### Crystals of space group P4/mmm: calculated minimum optical phonon frequency, mean nearest-neighbour distance and maximum zone-centre phonon frequency without LO shift

For 11 crystals of space group P4/mmm, the minimum optical phonon frequency, mean nearest-neighbour distance and maximum zone-centre phonon frequency without LO shift were calculated with PET-MAD-S 1.6. The program used was UPET 0.3.1. The table below shows the results.

```
crystal     min. optical phonon at Γ (cm⁻¹)  mean nearest-neighbour distance (Å)  max. phonon at Γ, no LO shift (cm⁻¹)
K2ZrWS6                              -150.0                                 2.60                                   416
Tl2GeSnCl6                           -134.7                                 2.83                                   249
CuAgCl2                              -105.9                                 2.67                                   230
LaYNi2Se6                             -93.7                                 2.53                                   284
CsSnBrCl2                             -42.6                                 3.04                                    72
RbLiAu2                                44.6                                 2.97                                   301
Zn2CoAg                                92.1                                 2.54                                   241
K2PtF4                                105.5                                 2.21                                   532
NaBi                                  109.7                                 3.42                                   166
Hf2CN                                 136.4                                 2.29                                   518
Li3Sb                                 204.8                                 3.00                                   352
```

Crystals with a higher maximum zone-centre phonon frequency without LO shift mostly have a smaller mean nearest-neighbour distance. This is a tendency, not a strict rule. Compare Li3Sb and Zn2CoAg. Li3Sb has the higher maximum zone-centre phonon frequency without LO shift, 352 cm⁻¹ against 241 cm⁻¹. Its mean nearest-neighbour distance, however, is larger: 3.00 Å against 2.54 Å. NaBi has the largest mean nearest-neighbour distance, 3.42 Å. K2PtF4 has the smallest, 2.21 Å.

When a phonon frequency in the table is negative, read it as imaginary. A structure with imaginary frequencies is not stable in the form in which it was computed.